We ran PBE+D3(BJ) calculations in VASP 6.6.1 for 10 point defects in crystals that contain selenium. The table shows the resulting maximum gap near the Fermi level, distance to the site's neighbours and change in volume per atom.

| crystal | crystal structure | defect | max. gap near the Fermi level (eV) | mean distance to neighbours (Å) | change in volume (%) |
|---|---|---|---|---|---|
| Bi3Te2Se | P3m1 | Cl-doped, cell of 36 atoms | 0.3 | 2.99 | 1.002 |
| W2SeS3 | P-6m2 | 16.7% Cl | 0.3 | 2.50 | -0.702 |
| Se | P3_221 | Te-doped, cell of 27 atoms | 0.3 | 2.63 | 1.339 |
| ScAsTeSe2 | R3m | Bi-doped, cell of 35 atoms | 0.3 | 2.82 | 0.001 |
| HfSeS | P-3m1 | I-doped, cell of 24 atoms | 0.4 | 2.93 | 2.894 |
| Mo2TeSe3 | P3m1 | Br-doped, cell of 24 atoms | 0.4 | 2.63 | 0.078 |
| HfSe2 | CdI2 type | 5.56% N, −0.5% biaxial strain in the (0001) plane | 0.4 | 2.04 | -1.082 |
| W2Se3S | C2/m | 8.33% Cl | 0.7 | 2.51 | -1.064 |
| Al4Se3S | P3m1 | 25% Sn | 0.7 | 2.66 | 1.113 |
| Se2S7 | P1 | 12.5% As | 0.9 | 2.29 | -0.045 |

On the whole, the change in volume per atom is larger in crystals whose distance to the site's neighbours is larger. Compare Bi-doped ScAsTeSe2 (distance to the site's neighbours 2.82 Å, change in volume per atom 0.001 %) with Te-doped Se (distance to the site's neighbours 2.63 Å, change in volume per atom 1.339 %). Here the crystal with the larger distance to the site's neighbours has the smaller change in volume per atom. 3 crystals in the table contain tellurium. Their mean distance to the site's neighbours is 2.81 Å, compared with 2.51 Å for the remaining ones. The largest distance to the site's neighbours in the table belongs to Cl-doped Bi3Te2Se, at 2.99 Å. The smallest belongs to HfSe2 with 5.56% N, at 2.04 Å.